**Comparing minimum direct gap, electron affinity, surface energy and ionisation energy across films with (110) faces that contain nitrogen**

All values in the table are calculated results: the minimum direct gap, electron affinity, surface energy and ionisation energy of 10 films with (110) faces that contain nitrogen, obtained with LDA in VASP.

```
crystal         crystal structure   film  minimum direct gap (eV)  electron affinity (eV)  surface energy (J/m²)  ionisation energy (eV)
Si2N2O(110)                Cmc2_1  4.7 Å                    3.539                   3.680                  2.065                     7.0
BN(110)               zinc blende  5.1 Å                    3.151                   4.326                  3.382                     6.7
GaN(110)              zinc blende  6.3 Å                    1.789                   4.382                  2.151                     6.1
AlN(110)              zinc blende  9.2 Å                    2.984                   3.220                  2.633                     5.9
LiSi2N3(110)               Cmc2_1  9.1 Å                    3.752                   2.213                  1.992                     5.8
InAlN2(110)                 I-42d  6.6 Å                    1.334                   4.521                  2.090                     5.5
ScInN2(110)                P4/mmm  9.0 Å                    0.715                   3.910                  1.164                     4.1
Sc3AlInN5(110)               I4mm  8.8 Å                    0.922                   3.180                  1.170                     4.1
ScAlN2(110)                P4/mmm  8.5 Å                    1.180                   2.660                  1.274                     3.8
LaLuN2(110)                P4/mmm  5.0 Å                    0.146                   2.400                  0.626                     2.5
```

Most of the time, the crystals whose minimum direct gap is larger are also the ones whose ionisation energy is higher. This does not hold for LiSi2N3(110) and BN(110), though: the minimum direct gap of LiSi2N3(110) is larger (3.752 eV compared with 3.151 eV), yet its ionisation energy is lower than that of BN(110) (5.8 eV compared with 6.7 eV). Looking at the ionisation energy, the two ends are Si2N2O(110) (7.0 eV) and LaLuN2(110) (2.5 eV). We split the table into the 3 crystals that contain scandium and the others. The mean ionisation energy is 4.0 eV for the first group and 5.6 eV for the second.